The table below holds calculated values of maximum shift of a host atom and density of states near the Fermi level for 9 lithium vacancies. All of them come from PBE runs in VASP 6.6.1.

```
crystal	crystal structure	defect	max. shift of a host atom (Å)	DOS within 0.4 eV of the Fermi level (states/eV per atom)
LiPdPt6	P4/mmm	Li vacancy, cell of 31 atoms	0.03	1.11
LiMgSb	half-Heusler	Li vacancy, cell of 47 atoms	0.59	0.23
Li3CoN2	Ibam	Li vacancy (next to 1 Co, 5 Li and 4 N), cell of 23 atoms	0.27	0.39
LiGa4Ru	P4/mmm	Li vacancy, cell of 23 atoms	0.09	0.40
LiHg	CsCl type	Li vacancy, cell of 31 atoms	0.07	0.33
Li2LaAl	Heusler	Li vacancy, cell of 31 atoms	0.22	0.52
LiPt	CsCl type	Li vacancy, cell of 31 atoms	0.07	0.44
LiB2C4	Cmmm	Li vacancy, cell of 27 atoms	0.04	0.22
Li2Mg4NiPt	R-3m	Li vacancy, cell of 31 atoms	0.14	0.42
```

Of all entries, the Li vacancy in LiPdPt6 reaches the highest density of states near the Fermi level (1.11 states/eV per atom), while the Li vacancy in LiB2C4 stays at the lowest (0.22 states/eV per atom). The table reveals no clear link between the density of states near the Fermi level and the maximum shift of a host atom. We split the table: the 3 crystals that contain platinum average 0.66 states/eV per atom in density of states near the Fermi level, the others 0.35 states/eV per atom.